**Comparison of estimated Vickers hardness, lattice thermal conductivity at 300 K, Debye temperature and density across crystals that contain indium**

This table collects the estimated Vickers hardness, lattice thermal conductivity at 300 K, Debye temperature and density of 6 crystals that contain indium. The values come from PET-OMat-S calculations carried out in UPET. Calculations of this kind do not show whether all of these crystals can be made. Some exist only on paper.

| crystal | estimated Vickers hardness (GPa) | lattice thermal conductivity at 300 K (W/(m K)) | elastic Debye temperature (K) | density (g/cm³) |
|---|---|---|---|---|
| InSb (zinc blende) | 2.47 | 10.9 | 175 | 5.4 |
| In3Sb2P (Imm2) | 3.34 | 8.7 | 213 | 5.2 |
| AlIn5Sb3As3 (P3m1) | 3.08 | 5.1 | 208 | 5.2 |
| AlGa2In2Sb5 (I-4m2) | 3.38 | 9.7 | 217 | 5.1 |
| AlGaInSb3 (P3m1) | 3.34 | 10.3 | 220 | 4.9 |
| Al3Ga2InSb6 (P3m1) | 3.71 | 11.9 | 240 | 4.7 |

Crystals with a higher density tend to have a lower Debye temperature. InSb shows the highest density of the set, 5.4 g/cm³, and Al3Ga2InSb6 the lowest, 4.7 g/cm³.